A table of volume per atom and density for crystals that contain indium

Using CP2K with LDA, we obtained the volume per atom and density of 13 crystals that contain indium, listed below. We list the mean atomic mass for reference. It follows from the formula.

| crystal | structure | volume per atom (Å³) | mean atomic mass (u) | density (g/cm³) |
|---|---|---|---|---|
| Y6ScInN8 | C2/m | 13.362 | 50 | 6.255 |
| Sc2GaInN4 | Pm | 13.403 | 41 | 5.118 |
| Sc2Al6Ga3InP12 | P1 | 21.112 | 39 | 3.105 |
| Y2Sc6AlInN10 | Pm | 11.366 | 36 | 5.328 |
| YAlIn2N4 | I-42m | 14.213 | 50 | 5.864 |
| InAgSe2 | P3m1 | 26.934 | 95 | 5.867 |
| Al6GaInAs2P6 | Cm | 21.093 | 43 | 3.356 |
| InSnTe2 | P4/mmm | 29.625 | 122 | 6.848 |
| Al2InAsN4 | P-42m | 12.461 | 37 | 4.993 |
| InNiBr3 | Pnma | 23.596 | 83 | 5.816 |
| ScInGe2Te5 | P-3m1 | 27.535 | 105 | 6.319 |
| InAgS2 | I-42d | 23.306 | 72 | 5.109 |
| In4AsP2N | P-42m | 22.766 | 76 | 5.563 |

As a general tendency, the volume per atom is larger in crystals whose mean atomic mass is higher. Compare Y6ScInN8 and Sc2Al6Ga3InP12: the mean atomic mass is higher for Y6ScInN8 (50 u against 39 u), while the volume per atom of Y6ScInN8 is smaller (13.362 Å³ against 21.112 Å³). On average, the volume per atom is 14.595 Å³ for the 6 crystals that contain nitrogen and 24.743 Å³ for the others. Volumes from LDA tend to be slightly smaller than measured ones, which makes the densities slightly too high.